Crystals of three elements and their calculated formation energy, volume per atom and longitudinal speed of sound

Listed here are 10 crystals of three elements with their formation energy, volume per atom and longitudinal speed of sound, calculated at the MACE-MPA-0 level using MACE.

| crystal | structure | formation energy (eV/atom) | volume per atom (Å³) | longitudinal speed of sound (km/s) |
|---|---|---|---|---|
| NdGaGe | P-6m2 | −0.710 | 22.2 | 4.32 |
| Ni3PtGe4 | Pm | −0.343 | 14.6 | 4.48 |
| In5Sb2P3 | Cm | −0.162 | 30.0 | 4.02 |
| MgZn4O5 | R3m | −1.804 | 12.4 | 6.13 |
| Zr6CO | P312 | −0.925 | 18.7 | 5.46 |
| TiNiGe | P-62m | −0.651 | 14.0 | 6.05 |
| RuMoSi4 | Cmme | −0.416 | 13.1 | 7.33 |
| Zr2SiPb | Pmn2_1 | −0.385 | 21.4 | 4.17 |
| Ta2Cd2O7 | Fd-3m | −2.419 | 13.3 | 5.90 |
| Hf2VRh | P4/mmm | −0.442 | 17.7 | 4.39 |

Crystals with a higher longitudinal speed of sound mostly have a smaller volume per atom. The tendency does not hold for NdGaGe and Zr2SiPb. The longitudinal speed of sound is 4.32 km/s for NdGaGe and 4.17 km/s for Zr2SiPb, so it is higher for NdGaGe, whereas the volume per atom of NdGaGe (22.2 Å³) is larger than that of Zr2SiPb (21.4 Å³). RuMoSi4 has the highest longitudinal speed of sound in the table, at 7.33 km/s, while In5Sb2P3 has the lowest, at 4.02 km/s.